For 17 films that contain selenium, the band gap and electron affinity were calculated with PW91, using GPAW 26.7.0, and are given below. The geometries used here came from an earlier relaxation with PBEsol.

| crystal | crystal structure | film | band gap (eV) | electron affinity (eV) |
|---|---|---|---|---|
| SnPb2TeSe2(010) | Immm | 13.1 Å | 0.44 | 3.47 |
| Sc2GeTe3Se(100) | Imm2 | 8.6 Å | 0.47 | 4.17 |
| Pb2SeS(110) | P4/mmm | 9.0 Å | 0.61 | 3.72 |
| PbSe(001) | rock salt | 12.2 Å | 0.87 | 3.54 |
| Ti4SeO7(100) | – | 12 Å, Se at the surface | 1.05 | 5.41 |
| ZnHgSe2(11-20) | P3m1 | 8.3 Å | 1.29 | 4.38 |
| Hf3Se2O4(101) | – | 9 Å, Se at the surface | 1.39 | 4.47 |
| Ti2SeO3(001) | – | 9 Å, Se at the surface | 1.66 | 5.03 |
| Be3Te2Se(110) | – | 12 Å, Se at the surface | 1.67 | 3.57 |
| Bi2SeO2(101) | I4/mmm | 7.4 Å | 1.70 | 2.83 |
| Zn6Te5Se(100) | C2 | 6.4 Å | 1.71 | 3.61 |
| ZnCdHgSe3(11-20) | P3m1 | 4.2 Å | 1.73 | 3.93 |
| ZnCdSe2(11-20) | P3m1 | 8.3 Å | 1.79 | 4.07 |
| Zn2TeSe(11-20) | P3m1 | 8.3 Å | 2.03 | 3.50 |
| Zn2SeS(11-20) | R3m | 7.8 Å | 2.21 | 3.70 |
| ZnHgSeS(11-20) | P3m1 | 4.0 Å | 2.29 | 3.61 |
| Te3Se2O10(001) | – | 9 Å, Se at the surface | 2.38 | 3.79 |

- The electron affinity and the band gap appeared unrelated across the table.
- Although PbSe(001) and ZnHgSeS(11-20) were almost equal in electron affinity (3.54 eV and 3.61 eV), their band gap was not: 0.87 eV for PbSe(001) and 2.29 eV for ZnHgSeS(11-20).
- Of the crystals in the table, Ti4SeO7(100) had the largest electron affinity, at 5.41 eV, and Bi2SeO2(101) the smallest, at 2.83 eV.